# Volume per atom, minimum direct gap and effective electron mass for a set of crystals that contain phosphorus

Calculations with r2SCAN+rVV10, carried out in VASP, give the volume per atom, minimum direct gap and effective electron mass of the 15 crystals that contain phosphorus listed below. Derived from the formula alone, the mean atomic mass is not a calculated result.

```
crystal,volume per atom (Å³),mean atomic mass (u),minimum direct gap (eV),electron mass (mₑ)
Al2GaP2N (P3m1),16.814,33.3,0.52,0.2
B2PN (P-4m2),8.679,16.7,0.66,0.3
GaB5P3N3 (Amm2),13.163,21.6,0.79,0.2
InBSbP (R3m),21.727,69.6,0.83,0.3
GaBP2 (P-6m2),20.485,35.6,0.90,0.4
AlSbP2 (Cm),23.688,52.7,1.00,0.2
YPbPI2 (P-6m2),42.991,116.2,1.10,1.1
PbPTe3 (R-3),33.969,124.2,1.24,0.4
NiPSe3 (R-3),21.421,65.3,1.26,1.3
GaBP2 (P3m1),15.655,35.6,1.33,0.3
NbTl3P2Cl2 (Fmm2),29.143,104.9,1.34,0.7
B2PN (C2/m),12.359,16.7,1.47,0.3
Ga2AsP (P-4m2),21.308,61.3,1.56,0.3
LiYPCl (R3m),22.064,40.6,2.63,0.8
LiMgP (half-Heusler),17.748,20.7,3.14,0.3
```

A tendency can be seen for the volume per atom to be larger in crystals whose mean atomic mass is higher. For InBSbP and AlSbP2 the tendency does not hold. With 69.6 u, the mean atomic mass of InBSbP is higher than the 52.7 u of AlSbP2, yet its volume per atom, 21.727 Å³, is smaller than 23.688 Å³. Likewise, NiPSe3 has a higher mean atomic mass than LiYPCl (65.3 u versus 40.6 u), while its volume per atom is smaller, with 21.421 Å³ for NiPSe3 against 22.064 Å³ for LiYPCl.